# Calculated gap between filled and empty levels and substitution energy for tin-doped crystals

Calculated values of the gap between filled and empty levels and substitution energy are reported for 9 tin-doped crystals. All calculations were performed with the unnamed plane-wave code at the HSE06 level.

```
crystal   crystal structure                      defect  gap between filled and empty levels (eV)  substitution energy (eV)
SiGe9                   I-4  Sn-doped, cell of 40 atoms                                       0.8                       0.3
SiS2                  I-42d  Sn-doped, cell of 48 atoms                                       3.9                       1.0
ZnTe               wurtzite  Sn-doped, cell of 36 atoms                                       1.1                       1.9
ZnSe               wurtzite  Sn-doped, cell of 36 atoms                                       1.2                       2.3
ZnS                  P6_3mc  Sn-doped, cell of 32 atoms                                       1.5                       2.8
TiFe4Si3             P4/mmm  Sn-doped, cell of 32 atoms                                       1.1                       3.2
Si2CN4                 Aea2  Sn-doped, cell of 28 atoms                                       3.3                       4.3
ZrO2                 P2_1/c  Sn-doped, cell of 24 atoms                                       5.1                       6.3
Sc2O3                  C2/m  Sn-doped, cell of 30 atoms                                       0.0                       7.7
```

The gaps between filled and empty levels are not ordered in any evident manner by the substitution energies. The highest substitution energy is found for Sn-doped Sc2O3 (7.7 eV), the lowest for Sn-doped SiGe9 (0.3 eV).

The defects considered are neutral, and the pure elements serve as reference for the exchanged atoms in their energies.